# The bulk modulus, volume per atom and transverse speed of sound of crystals that contain hafnium

The bulk modulus, volume per atom and transverse speed of sound of 17 crystals that contain hafnium were computed with SevenNet-0. SevenNet 0.13.0 was used for all runs, and the table shows the results.

```
crystal              bulk modulus (GPa)  volume per atom (Å³)  transverse speed of sound (km/s)
ScHfGa4 (Pmmm)                    102.9                17.718                             1.386
ZrHf3Se8 (P-4m2)                   96.8                23.565                             1.532
HfNbMoC (P-6m2)                   163.6                15.700                             2.025
Zr2HfNbO8 (C222)                  154.5                14.442                             2.077
HfZn3Al2Ga (C2/m)                  78.0                18.340                             2.149
HfZn4SiO8 (I-4)                   112.6                12.962                             2.283
HfTiTaNbO8 (P-1)                  195.2                12.047                             3.006
HfSnO4 (Cmmm)                     181.6                12.653                             3.283
Zr2HfN3 (I4/mmm)                  266.8                12.098                             3.283
Hf2GeSnO8 (Pmmm)                  186.9                11.960                             3.388
Hf2TiVO8 (P2/m)                   217.7                11.629                             3.510
BaNaHfNbO6 (F-43m)                168.1                13.911                             3.580
Ba3Zr2HfO9 (P4/mmm)               155.3                15.214                             3.687
ZrHfTi4N6 (C2/m)                  264.2                10.402                             3.978
HfTi4N4 (I4/m)                    238.9                11.070                             4.019
HfTi2C3 (P-3m1)                   253.3                11.060                             4.263
HfSi2GeO8 (P-1)                   232.4                 9.517                             4.547
```

The volume per atom ranges from 9.517 Å³ for HfSi2GeO8 to 23.565 Å³ for ZrHf3Se8. Crystals with a larger volume per atom mostly have a lower bulk modulus.

An exception to the trend: Zr2HfN3 has a larger volume per atom than HfSi2GeO8 (12.098 Å³ against 9.517 Å³), but a higher bulk modulus (266.8 GPa against 232.4 GPa). The mean volume per atom is 11.242 Å³ for the 5 crystals that contain titanium, and 14.840 Å³ for the others. With almost equal volumes per atom (12.098 Å³ and 11.960 Å³), Zr2HfN3 and Hf2GeSnO8 still differ clearly in bulk modulus: 266.8 GPa against 186.9 GPa.